**Minimum direct gap, electron affinity and ionisation energy for a set of films with (001) faces**

This table lists 12 films with (001) faces with their minimum direct gap, electron affinity and ionisation energy. All values were calculated with LAK in VASP. Before these calculations, the crystal structures had been relaxed with PBEsol.

| crystal | crystal structure | film | minimum direct gap (eV) | electron affinity (eV) | ionisation energy (eV) |
|---|---|---|---|---|---|
| SrCO3(001) | Pnma | 16.8 Å | 4.439 | 0.388 | 4.827 |
| LiCl(001) | rock salt | 10.2 Å | 6.828 | 0.766 | 7.552 |
| RbCl(001) | rock salt | 19.6 Å | 5.414 | 1.040 | 6.453 |
| ZrO2(001) | P4_2/mnm | 8.1 Å | 3.619 | 1.894 | 5.480 |
| KSbO2(001) | C2/c | 9.2 Å | 2.443 | 2.211 | 4.613 |
| HfO2(001) | rutile | 4.8 Å | 2.841 | 2.285 | 5.120 |
| SnF2(001) | P4_12_12 | 10.2 Å | 3.148 | 2.474 | 5.622 |
| Sr3Pb2S5(001) | – | 15 Å, Pb at the surface | 2.039 | 3.014 | 4.768 |
| PbS(001) | rock salt | 14.7 Å | 1.298 | 3.136 | 4.434 |
| ScInN2(001) | I4_1/amd | 6.8 Å | 1.252 | 3.340 | 3.928 |
| AlGaCu2O4(001) | Pnnm | 7.3 Å | 1.251 | 3.477 | 4.728 |
| GeSnO4(001) | – | 8 Å, O at the surface | 1.601 | 6.074 | 7.672 |

On the whole, minimum direct gap and electron affinity move in opposite directions: where the minimum direct gap is larger, the electron affinity tends to be smaller. Not every pair follows this. SnF2(001) has a larger minimum direct gap than KSbO2(001), 3.148 eV against 2.443 eV, yet its electron affinity is larger: 2.474 eV against 2.211 eV.